The table below covers 17 point defects in crystals that contain indium and gives the substitution energy and distance to the site's neighbours of each. PBEsol calculations in VASP 6.6.1 supply every value.

```
crystal      crystal structure                      defect  substitution energy (eV)  mean distance to neighbours (Å)
Al3Ga3In2N8                 Pm  Mn-doped, cell of 32 atoms                      3.34                             1.98
ScInO3                     R3c  Zn-doped, cell of 40 atoms                      2.54                             2.14
AlGa2In3N6                P3m1  Cd-doped, cell of 36 atoms                      2.16                             2.18
GaInN2                   I-42d  Cd-doped, cell of 32 atoms                      3.53                             2.19
Sc3InN4                   Pmmm  Ga-doped, cell of 32 atoms                     −0.53                             2.21
InAlN2                     R3m  Pb-doped, cell of 28 atoms                      4.26                             2.32
Sc3In2N5                  C2/m  Pb-doped, cell of 30 atoms                      2.43                             2.39
ZnIn2S4                 spinel  Li-doped, cell of 28 atoms                      0.13                             2.42
AlGaInP3                  P3m1  Mg-doped, cell of 24 atoms                      0.94                             2.49
GaInSbP                   P3m1  Si-doped, cell of 32 atoms                      1.04                             2.49
AlIn3As3P                 P3m1  Cd-doped, cell of 32 atoms                      0.73                             2.56
In3SbAs2                  P3m1  Si-doped, cell of 24 atoms                      0.81                             2.57
InAlSb2                    R3m  Sn-doped, cell of 28 atoms                      0.82                             2.69
In3Bi3S8                  R-3m  Cd-doped, cell of 28 atoms                     −0.30                             2.73
Na3In2Ag                 Fd-3m  Zn-doped, cell of 24 atoms                      0.23                             2.90
InAg9AuSn                   Pm  Mg-doped, cell of 24 atoms                     −0.73                             2.92
CaIn2Si2                  Cmm2  Sb-doped, cell of 30 atoms                     −0.52                             2.93
```

Pb-doped InAlN2 has the highest substitution energy in the table, at 4.26 eV, and Mg-doped InAg9AuSn has the lowest, at −0.73 eV. The substitution energy and the distance to the site's neighbours tend to move in opposite directions: a higher substitution energy usually comes with a smaller distance to the site's neighbours. The tendency does not hold for Sn-doped InAlSb2 and Ga-doped Sc3InN4. Although Sn-doped InAlSb2 has a higher substitution energy (0.82 eV, against −0.53 eV for Ga-doped Sc3InN4), its distance to the site's neighbours of 2.69 Å is larger than the 2.21 Å of Ga-doped Sc3InN4.